For this screening we calculated the density of states near the Fermi level, lattice parameter c and formation energy of 7 crystals of space group C2/m using LDA as implemented in the unnamed code, and the results are collected in the table.

```
crystal    DOS within 0.2 eV of the Fermi level (states/eV per atom)   c (Å)  formation energy (eV/atom)
Ir5Ru                                                           0.83  4.6512                       -0.02
Ti4VCrC4                                                        0.57  5.1261                       -0.60
CoGe                                                            0.53  4.8207                       -0.33
Ni3Sn2Sb2                                                       0.40  5.1692                       -0.24
Ta2Nb4C3                                                        0.39  7.2572                       -0.57
AlCu                                                            0.20  6.7670                       -0.25
Zn3CuO4                                                         0.17  5.3133                       -1.30
```

As a rule, though not without exceptions, a crystal with a larger lattice parameter c in this table has a lower density of states near the Fermi level. Compare Ta2Nb4C3 with Zn3CuO4: the lattice parameter c is larger for Ta2Nb4C3 (7.2572 Å against 5.3133 Å), while the density of states near the Fermi level is higher (0.39 states/eV per atom against 0.17 states/eV per atom). The density of states near the Fermi level spans from 0.17 states/eV per atom for Zn3CuO4 up to 0.83 states/eV per atom for Ir5Ru.